### Computed work function and density of states near the Fermi level of films with (110) faces

We look at 16 films with (110) faces in this table. The work function and density of states near the Fermi level were calculated with PW91, using SIESTA 5.4.2. The geometry of each crystal was relaxed earlier, using PBE.

```
crystal	crystal structure	film	work function (eV)	DOS within 0.2 eV of the Fermi level (states/eV per atom)
FeCoPd2(110)	Pmmm	4.4 Å	4.8	1.115
MnCoNi2(110)	Pmmm	8.3 Å	4.4	1.048
Mo(110)	bcc	17.9 Å	4.2	0.786
Ta2NbRu3(110)	P4/mmm	6.5 Å	4.3	0.777
LaNiSi(110)	I4_1md	7.4 Å	3.0	0.713
HfCo(110)	CsCl type	8.9 Å	3.6	0.705
HfTiSi2(110)	P2_1/m	15.1 Å	3.1	0.570
TiMoSi4(110)	F222	8.2 Å	4.1	0.515
LiInCdNi(110)	F-43m	6.8 Å	3.8	0.508
WMoSi3Ge(110)	P4mm	9.2 Å	4.2	0.505
MnAlAu2(110)	Heusler	4.5 Å	4.3	0.468
RuSi(110)	CsCl type	8.3 Å	4.8	0.423
Ti2CN(110)	P4/mmm	4.3 Å	3.1	0.388
AlPt(110)	P2_13	10.4 Å	4.5	0.360
HfSi2(110)	Cmcm	10.7 Å	3.0	0.350
ZrTiC2(110)	P4/mmm	6.8 Å	3.8	0.267
```

The 3 crystals that contain hafnium have a mean work function of 3.2 eV. For the others the mean is 4.1 eV. Knowing the work function of a crystal in this table does not tell you much about its density of states near the Fermi level.